## Calculation record: electron affinity, minimum direct gap, ionisation energy and surface energy of films that contain gallium

This table contains 9 films that contain gallium. For each, the electron affinity, minimum direct gap, ionisation energy and surface energy were calculated with PBEsol in Quantum ESPRESSO 7.5.

| crystal | crystal structure | film | electron affinity (eV) | minimum direct gap (eV) | ionisation energy (eV) | surface energy (J/m²) |
|---|---|---|---|---|---|---|
| LaGaO3(11-20) | R-3c | 5.5 Å | 2.99 | 3.058 | 5.96 | 0.983 |
| Sc2GaN3(010) | Immm | 6.7 Å | 3.19 | 1.030 | 4.11 | 1.123 |
| AlGa2AsP2(010) | Imm2 | 3.9 Å | 3.67 | 1.818 | 5.49 | 0.688 |
| Ga2In3As5(11-20) | R3m | 8.4 Å | 3.99 | 0.965 | 4.95 | 0.534 |
| Ga3SbAs2(010) | Cc | 10.7 Å | 4.00 | 0.788 | 4.74 | 0.525 |
| AlGaInAs3(010) | Cm | 8.2 Å | 4.05 | 1.213 | 5.10 | 0.650 |
| Al3GaInAs5(100) | Imm2 | 8.1 Å | 4.20 | 1.216 | 5.06 | 0.713 |
| Al4GaSb2As3(11-20) | R3m | 8.3 Å | 4.26 | 1.171 | 5.06 | 0.626 |
| GaInSe2(100) | Pmn2_1 | 9.9 Å | 4.58 | 0.935 | 5.52 | 0.513 |

In the table, the surface energy of Sc2GaN3(010) (1.123 J/m²) is the highest, and that of GaInSe2(100) (0.513 J/m²) the lowest. Ordering the crystals by surface energy shows that the minimum direct gap is generally larger where the surface energy is higher. The tendency does not hold for Sc2GaN3(010) compared with AlGa2AsP2(010). Although the surface energy of Sc2GaN3(010) is higher, at 1.123 J/m² against 0.688 J/m², its minimum direct gap of 1.030 eV is smaller than the 1.818 eV of AlGa2AsP2(010).